Table of longitudinal speed of sound and elastic constant C44 for crystals of space group P4/nmm

The following table gives the longitudinal speed of sound and elastic constant C44 for 8 crystals of space group P4/nmm. The values are results of PET-OMat-S calculations run in UPET.

| crystal | longitudinal speed of sound (km/s) | C44 (GPa) |
|---|---|---|
| LiScC2 | 8.180 | 66.9 |
| NbRuN | 7.094 | 131.7 |
| LiZrSiP | 6.933 | 85.5 |
| MoO3 | 6.360 | 38.5 |
| Ti2NiCu | 5.835 | 80.4 |
| GdNiSi | 4.440 | 48.6 |
| LaPdSb2 | 3.483 | 20.5 |
| InBi | 2.512 | 16.8 |

As a rule, though not without exceptions, a higher elastic constant C44 is accompanied by a higher longitudinal speed of sound. Against this tendency, LiZrSiP has a higher elastic constant C44 than LiScC2 (85.5 GPa and 66.9 GPa) but a lower longitudinal speed of sound (6.933 km/s and 8.180 km/s).